# Point defects in crystals that contain molybdenum: distance to the site's neighbours and change in volume per atom

All values in the table are calculated. They cover the distance to the site's neighbours and change in volume per atom of 7 point defects in crystals that contain molybdenum and come from PBEsol runs in Quantum ESPRESSO.

```
crystal,crystal structure,defect,mean distance to neighbours (Å),change in volume (%)
Re2MoO9,Cmmm,11.1% F,1.91,1.066
PtMo,Pmma,25% Au,2.78,1.569
IrMo3,Pm-3n,12.5% Pt,2.77,0.103
MoSiC2,P6_3mc,25% Ta,2.06,1.496
TaW3Mo2,Cm,16.7% Zr,2.78,0.431
HfMoN2,P-6m2,25% Zr,2.27,0.312
Ru6WMo,P-6m2,8.33% Ag,2.73,1.083
```

Across these crystals, the change in volume per atom shows no clear trend with the distance to the site's neighbours. The change in volume per atom ranges from 0.103 % for IrMo3 with 12.5% Pt to 1.569 % for PtMo with 25% Au. PtMo with 25% Au and IrMo3 with 12.5% Pt have nearly the same distance to the site's neighbours (2.78 Å and 2.77 Å) but clearly different changes in volume per atom (1.569 % and 0.103 %).